The table lists the minimum optical phonon frequency and elastic constant C12 of 7 crystals that contain aluminium, which I calculated with MACE-MPA-0 in MACE.

| crystal | structure | min. optical phonon at Γ (cm⁻¹) | C12 (GPa) |
|---|---|---|---|
| NbAlN | P31m | 147.73 | 206.4 |
| Al2TeO6 | P4_2/mnm | 139.00 | 148.9 |
| TiAl2Ru3 | P4/mmm | 115.79 | 123.5 |
| Al2CuRh | Heusler | 106.14 | 155.6 |
| Al2CuPt2 | P3m1 | 94.29 | 117.8 |
| AlGaSe3 | R-3 | 39.95 | 73.3 |
| AlAuSe2 | P-3m1 | -54.33 | 70.7 |

Of all entries, NbAlN shows the highest minimum optical phonon frequency, at 147.73 cm⁻¹, while the lowest minimum optical phonon frequency belongs to AlAuSe2, at -54.33 cm⁻¹. As a tendency, I see a higher minimum optical phonon frequency in the crystals whose elastic constant C12 is higher. This does not hold for Al2CuRh and Al2TeO6. With 155.6 GPa against 148.9 GPa, Al2CuRh has the higher elastic constant C12, yet its minimum optical phonon frequency is lower: 106.14 cm⁻¹ against 139.00 cm⁻¹. Negative entries in the phonon table mark imaginary frequencies. They show that the structure is not stable in this form.